**Band gap and effective electron mass for a set of crystals that contain antimony**

Using FLEUR and LDA, we calculated the band gap and effective electron mass of 6 crystals that contain antimony, and the table that follows lists them for each crystal. All calculations start from structures that were relaxed with rev-vdW-DF2 in a previous step. As is usual for LDA, the calculated band gaps tend to be smaller than the measured ones.

```
crystal              band gap (eV)  electron mass (mₑ)
Sc2GeSb2Se7 (P-3m1)          0.359               0.263
GeBi3SbS7 (P3m1)             0.447               0.214
GeBi2Sb2S7 (P-3m1)           0.350               0.211
Ge2Sb2S5 (P-3m1)             0.313               0.204
GeBiSb3S7 (P3m1)             0.302               0.196
GeBi2Sb2I2 (R-3m)            0.337               0.107
```

Crystals with a larger band gap tend to have a larger effective electron mass as well. Contrary to this tendency, GeBi3SbS7 has a larger band gap than Sc2GeSb2Se7 (0.447 eV against 0.359 eV), while its effective electron mass is smaller (0.214 mₑ against 0.263 mₑ). As for the band gap, the two ends of the range are marked by GeBi3SbS7 with 0.447 eV and by GeBiSb3S7 with 0.302 eV.